Results table: band gaps of crystals that contain chlorine

For 7 crystals that contain chlorine, the band gaps were calculated in GPAW at the r2SCAN level and are listed below. Mean atomic masses were derived from the formulas, not obtained from the calculations.

```json
[
  {"crystal": "Cs2InTlCl6", "structure": "P4/mmm", "band gap (eV)": 0.000, "mean atomic mass (u)": 79.77},
  {"crystal": "KAuCl4", "structure": "P2_1/c", "band gap (eV)": 1.623, "mean atomic mass (u)": 62.98},
  {"crystal": "Cs2CdPbCl6", "structure": "P4/mmm", "band gap (eV)": 1.629, "mean atomic mass (u)": 79.81},
  {"crystal": "ZnSiCl6", "structure": "R-3", "band gap (eV)": 2.880, "mean atomic mass (u)": 38.27},
  {"crystal": "K2BrCl", "structure": "C2/m", "band gap (eV)": 5.261, "mean atomic mass (u)": 48.39},
  {"crystal": "Li3ICl2", "structure": "I4/mmm", "band gap (eV)": 5.270, "mean atomic mass (u)": 36.44},
  {"crystal": "Li2ICl", "structure": "P4/mmm", "band gap (eV)": 5.280, "mean atomic mass (u)": 44.06}
]
```

The largest band gap in the table belongs to Li2ICl (5.280 eV), the smallest to Cs2InTlCl6 (0.000 eV). Where mean atomic mass is higher, band gap is usually smaller. Compare Cs2CdPbCl6 with Cs2InTlCl6. The mean atomic mass of Cs2CdPbCl6 is higher (79.81 u against 79.77 u), yet its band gap (1.629 eV) is larger than that of Cs2InTlCl6 (0.000 eV).